Calculated values (PBEsol, VASP) of the extinction coefficient at 193 nm and volume per atom are listed for 9 crystals that contain sulfur. The mean atomic mass is not a calculated result. It follows from the formula.

```
crystal,structure,extinction coefficient at 193 nm,volume per atom (Å³),mean atomic mass (u)
NaHS,Pmc2_1,0.90,21.6,18.7
ScAgS2,I-42d,1.25,23.2,54.2
Sc2CuAgS4,I-4,1.43,21.7,48.7
YCuS2,P-4m2,1.73,22.4,54.1
In4Cu4Se5S3,Imm2,1.79,22.8,75.3
Ca2Ag3AuSi2S8,P2,1.81,20.7,57.1
Ga4In3AgS8,P4/m,1.90,21.6,61.7
Ga4InAg3S8,P4/m,1.94,20.2,60.9
Cu2ZnSnS4,Ama2,2.11,19.5,54.9
```

The volume per atom tends to be smaller where the extinction coefficient at 193 nm is higher. Counterexample: In4Cu4Se5S3 and NaHS. Extinction coefficient at 193 nm: 1.79 and 0.90. Volume per atom: 22.8 Å³ and 21.6 Å³. So In4Cu4Se5S3 has the higher extinction coefficient at 193 nm and yet the larger volume per atom. Of the crystals, 3 contain indium. Their mean extinction coefficient at 193 nm is 1.88, against 1.54 for the others.